Calculations with PBEsol in VASP gave effective electron mass, lattice parameter c and band gap for 7 crystals of space group Cc that contain nitrogen. The results are listed below. The mean atomic mass follows directly from the formula. It was not calculated.

```
crystal     electron mass (mₑ)  mean atomic mass (u)   c (Å)  band gap (eV)
Ge2SnN4                   0.15                 45.71  6.0530            0.9
Si3Sn3N8                  0.32                 39.46  5.9690            1.4
Si3GeSn2N8                0.37                 36.17  5.9474            2.0
HfSi3Ge2N8                0.42                 37.15  5.9290            3.0
Si3Ge2SnN8                0.36                 32.88  5.8892            2.7
HfSiN2O                   0.57                 50.12  5.3390            3.8
MgInSiN3                  0.28                 34.87  5.1309            2.0
```

Sorted by lattice parameter c, the crystals show a mostly falling band gap. A crystal with a larger lattice parameter c usually has a smaller band gap. HfSi3Ge2N8 and MgInSiN3 break the trend. The lattice parameter c is larger for HfSi3Ge2N8 (5.9290 Å) than for MgInSiN3 (5.1309 Å). The band gap is larger for HfSi3Ge2N8 (3.0 eV) than for MgInSiN3 (2.0 eV). Ge2SnN4 has the largest lattice parameter c in the table, 6.0530 Å. The smallest lattice parameter c belongs to MgInSiN3, with 5.1309 Å. Split the table by whether the crystals contain tin. The 4 that do have a mean lattice parameter c of 5.9646 Å. The others have a mean of 5.4663 Å.